Calculated minimum direct gaps: crystals that contain scandium

Here 8 crystals that contain scandium are listed with minimum direct gaps. These values were calculated in CP2K 2026.2 with PBE. These calculations start from structures relaxed with LDA. The mean atomic mass is taken from the formula, not from the calculations.

\begin{tabular}{lrrr}
\hline
crystal & structure & minimum direct gap (eV) & mean atomic mass (u) \\
\hline
YSc2AlO6 & R3 & 4.637 & 30.18 \\
Sc4InN5 & R-3m & 1.381 & 36.47 \\
ScNbO4 & P-4m2 & 2.197 & 33.64 \\
ScAl5N6 & R3 & 4.118 & 21.99 \\
ScAl2BiO6 & I-42m & 2.782 & 40.39 \\
Sc4GaCuO8 & F-43m & 0.265 & 31.51 \\
RbScO2 & R-3m & 3.611 & 40.61 \\
LaLuScAlO6 & R3 & 4.878 & 48.18 \\
\hline
\end{tabular}

At 4.878 eV, LaLuScAlO6 has the largest minimum direct gap in the table. At the other end stands Sc4GaCuO8, with 0.265 eV. No clear link between the minimum direct gap and the mean atomic mass appears in these data. The mean minimum direct gap is 4.104 eV for crystals that contain aluminium. There are 4 of them. The remaining crystals average 1.864 eV.